Here you find 7 films that contain silicon. For each of them, the surface energy, work function, mean nearest-neighbour distance and density of states near the Fermi level were calculated with PW91 in SIESTA, and the table shows the results.

| crystal | crystal structure | film | surface energy (J/m²) | work function (eV) | mean nearest-neighbour distance (Å) | DOS within 0.2 eV of the Fermi level (states/eV per atom) |
|---|---|---|---|---|---|---|
| PtSi(001) | Pnma | 12.0 Å | 1.530 | 4.6 | 2.434 | 0.31 |
| Ti4PdSi(11-20) | P-6m2 | 9.0 Å | 1.954 | 3.7 | 2.557 | 1.51 |
| SiGe2Pb3(11-20) | P3m1 | 6.8 Å | 0.449 | 4.1 | 2.731 | 0.40 |
| TiPdSi2(010) | Pmn2_1 | 11.8 Å | 0.835 | 4.6 | 2.520 | 0.63 |
| HfSi(10-10) | NiAs type | 15.9 Å | 1.386 | 4.3 | 2.693 | 0.26 |
| CoAuSi2(010) | Pmn2_1 | 5.5 Å | 1.336 | 4.9 | 2.346 | 0.79 |
| PtIrSi2(010) | P2_1/m | 7.1 Å | 1.960 | 4.7 | 2.377 | 0.46 |

If you compare the work function and the mean nearest-neighbour distance column, you will see that a larger work function mostly goes with a smaller mean nearest-neighbour distance. One exception is SiGe2Pb3(11-20), whose work function of 4.1 eV is larger than the 3.7 eV of Ti4PdSi(11-20), whilst its mean nearest-neighbour distance, 2.731 Å, is larger than 2.557 Å.